The table below lists the elastic constant C13 and minimum optical phonon frequency of 8 crystals of four elements, calculated with PET-OMat-S in UPET. The values of the mean atomic mass derive from the formula of each crystal, not from the calculations.

\begin{tabular}{lrrrr}
\hline
crystal & structure & C13 (GPa) & min. optical phonon at Γ (cm⁻¹) & mean atomic mass (u) \\
\hline
CdSnSbP & R3m & 16 & 42 & 95.96 \\
Cs3NbAl2Ge3 & P-62m & 5 & 51 & 84.83 \\
NbNiWSi6 & I4mm & 86 & 72 & 55.99 \\
Ti2Mo2CN & I-4m2 & 123 & 117 & 52.28 \\
ScAl2In3N6 & P31m & 86 & 133 & 43.95 \\
Ti2MnSnO6 & R3 & 60 & 87 & 36.54 \\
NaAgB2C2 & P-3m1 & 50 & -66 & 29.42 \\
FeNiC2O6 & R-3 & 68 & 192 & 23.46 \\
\hline
\end{tabular}

For most of the crystals, a higher elastic constant C13 goes together with a higher minimum optical phonon frequency. Not all crystals follow this pattern. The elastic constant C13 is higher for Ti2Mo2CN (123 GPa) than for FeNiC2O6 (68 GPa), whereas the minimum optical phonon frequency of Ti2Mo2CN (117 cm⁻¹) is lower than that of FeNiC2O6 (192 cm⁻¹). Among the crystals considered, Ti2Mo2CN has the highest elastic constant C13 (123 GPa) and Cs3NbAl2Ge3 the lowest (5 GPa).

In the phonon frequencies listed in the table, negative values denote imaginary frequencies. An imaginary frequency indicates that the structure is not stable in this form.